Ionisation energy, electron affinity, mean nearest-neighbour distance and minimum direct gap of films with (001) faces

The ionisation energy, electron affinity, mean nearest-neighbour distance and minimum direct gap of 10 films with (001) faces were computed at the WC level with SIESTA. The table below collects the results.

```
crystal        crystal structure                     film  ionisation energy (eV)  electron affinity (eV)  mean nearest-neighbour distance (Å)  minimum direct gap (eV)
CO2(001)                P4_12_12                    7.1 Å                     8.8                   3.722                                 1.33                     5.26
LiAlO2(001)             P4_12_12                    4.7 Å                     6.1                   2.648                                 1.76                     3.45
HfTiO4(001)                    –    7 Å, O at the surface                     7.1                   4.059                                 1.92                     3.39
Ta3N5(001)                  Cmcm                   10.2 Å                     4.6                   3.477                                 1.95                     1.30
LaNbO4(001)               I4_1/a                    8.6 Å                     6.7                   2.968                                 1.96                     3.74
Mg3Ge2O5(001)                  –  10 Å, Ge at the surface                     5.0                   3.026                                 2.08                     2.57
BaO(001)               rock salt                   11.0 Å                     2.4                   0.307                                 2.56                     2.28
CdSb(001)                   Pbca                    8.5 Å                     4.4                   3.807                                 2.80                     0.83
PbS(001)               rock salt                   18.0 Å                     4.4                   3.495                                 2.83                     0.95
PbTe(001)              rock salt                    9.7 Å                     4.6                   3.774                                 3.16                     0.86
```

The calculated mean nearest-neighbour distance was largest for PbTe(001) (3.16 Å) and smallest for CO2(001) (1.33 Å). A larger mean nearest-neighbour distance generally went together with a smaller minimum direct gap.

One exception was LaNbO4(001): its mean nearest-neighbour distance was larger than that of HfTiO4(001) (1.96 Å against 1.92 Å), yet its minimum direct gap was larger (3.74 eV against 3.39 eV). Mg3Ge2O5(001) and Ta3N5(001) formed a further exception: Mg3Ge2O5(001) had the larger mean nearest-neighbour distance of the two (2.08 Å against 1.95 Å), yet its minimum direct gap of 2.57 eV was larger than the 1.30 eV of Ta3N5(001). Although Ta3N5(001) and LaNbO4(001) were nearly matched in mean nearest-neighbour distance (1.95 Å against 1.96 Å), the minimum direct gap came out at 1.30 eV for Ta3N5(001) and 3.74 eV for LaNbO4(001).